## Selected crystals that contain carbon and their calculated density of states near the Fermi level and maximum zone-centre phonon frequency without LO shift

The following table presents the density of states near the Fermi level and maximum zone-centre phonon frequency without LO shift of 14 crystals that contain carbon, as calculated with r2SCAN using the unnamed plane-wave code.

| crystal | structure | DOS within 0.2 eV of the Fermi level (states/eV per atom) | max. phonon at Γ, no LO shift (cm⁻¹) |
|---|---|---|---|
| W3P2C | R32 | 0.396 | 497.5 |
| Nb2PbC | P6_3/mmc | 0.429 | 618.3 |
| Ti2TaNbC4 | P4/mmm | 0.292 | 679.3 |
| NbMoSiC | P-6m2 | 0.392 | 583.1 |
| TaCr3CN3 | P3m1 | 0.396 | 744.8 |
| Gd4BiSbC4 | P4/mmm | 0.318 | 535.4 |
| TaWSiC | P3m1 | 0.583 | 640.1 |
| ZrWC | P3m1 | 0.326 | 614.9 |
| TiMoC2 | P-6m2 | 0.386 | 698.1 |
| SiC | R3m | 0.106 | 945.3 |
| TiNbAlC | P-6m2 | 0.327 | 643.7 |
| TaC | rock salt | 0.304 | 538.7 |
| Ta3NbC4 | I4/mmm | 0.318 | 619.4 |
| SnC | P3m1 | 0.063 | 659.7 |

Among the crystals in the table, TaWSiC has the highest density of states near the Fermi level, at 0.583 states/eV per atom, and SnC has the lowest density of states near the Fermi level, at 0.063 states/eV per atom. The maximum zone-centre phonon frequency without LO shift does not follow the density of states near the Fermi level in any recognizable way across the crystals listed. Among the crystals in the table, 3 contain tungsten. Their mean density of states near the Fermi level is 0.435 states/eV per atom, compared with 0.303 states/eV per atom for the remainder.